SIESTA calculations with LDA supplied the mean nearest-neighbour distance and density of the 13 crystals that contain nitrogen tabulated below. Being fixed by the formula, the mean atomic mass is listed for reference and was not calculated.

```
crystal               mean nearest-neighbour distance (Å)  density (g/cm³)  mean atomic mass (u)
LiMgN (half-Heusler)                                2.136             2.50                 15.08
Sc3AlN4 (R-3m)                                      2.159             4.42                 27.23
Al3Ga2AsN4 (Imm2)                                   1.968             4.67                 35.13
Ti2N (I4_1/amd)                                     2.022             5.02                 36.58
Al2GaInN4 (Amm2)                                    1.916             5.26                 36.82
AlInSbN (R3m)                                       2.147             5.47                 69.39
Ga3AlN4 (Pmc2_1)                                    1.905             5.55                 36.52
TiVN (P4/nmm)                                       1.967             5.89                 37.61
V2CN (P4/mmm)                                       2.037             6.27                 31.98
In5As3N2 (C2)                                       2.304             6.30                 82.69
Ta2Nb3C2N3 (Amm2)                                   2.208            10.93                 70.67
WMoN2 (P-3m1)                                       2.141            13.03                 76.95
Hf4CN (P2/c)                                        2.201            13.40                123.33
```

In this set the density is highest for Hf4CN (13.40 g/cm³) and lowest for LiMgN (2.50 g/cm³). The density and the mean atomic mass mostly rise together in this table. V2CN runs against this tendency: its density of 6.27 g/cm³ is higher than that of Al2GaInN4 (5.26 g/cm³), yet its mean atomic mass, 31.98 u, is lower than the 36.82 u of Al2GaInN4. Although the atoms of Al2GaInN4 are heavier, it is the less dense of the two because they take up more room: 11.617 Å³ per atom against 8.473 Å³ for V2CN. Density is the mean atomic mass divided by the volume per atom, so the larger volume outweighs the extra mass. The 3 crystals that contain carbon have a mean density of 10.20 g/cm³. The others average 5.81 g/cm³. Similar density does not imply similar mean atomic mass: V2CN (6.27 g/cm³, 31.98 u) and In5As3N2 (6.30 g/cm³, 82.69 u) show this.